We report the mean nearest-neighbour distance and ionisation energy of 11 films that contain phosphorus. The values were obtained from PBE calculations in VASP 6.6.1.

```
crystal	crystal structure	film	mean nearest-neighbour distance (Å)	ionisation energy (eV)
La2ZnP2Te(11-20)	P-6m2	4.6 Å	2.55	4.81
In2AsP(11-20)	P3m1	8.6 Å	2.58	5.23
AlGa2SbP2(11-20)	P3m1	8.1 Å	2.42	5.04
InP(11-20)	wurtzite	14.7 Å	2.56	5.22
AlGa2As2P(11-20)	P3m1	6.0 Å	2.42	5.26
Hg2PBr(11-20)	R3m	8.7 Å	2.49	5.43
AlB2SbP2(11-20)	P3m1	7.2 Å	2.06	4.89
GaPSe4(100)	I-4	9.0 Å	2.26	5.83
Ga2AsP(100)	C2/m	19.7 Å	2.39	4.49
AlIn4As3P2(11-20)	R3m	6.4 Å	2.55	5.14
AlInP2(11-20)	R3m	10.1 Å	2.41	5.45
```

Of all crystals listed, In2AsP(11-20) has the largest mean nearest-neighbour distance (2.58 Å), while AlB2SbP2(11-20) has the smallest mean nearest-neighbour distance (2.06 Å). We find no clear link between the ionisation energy and the mean nearest-neighbour distance in this set.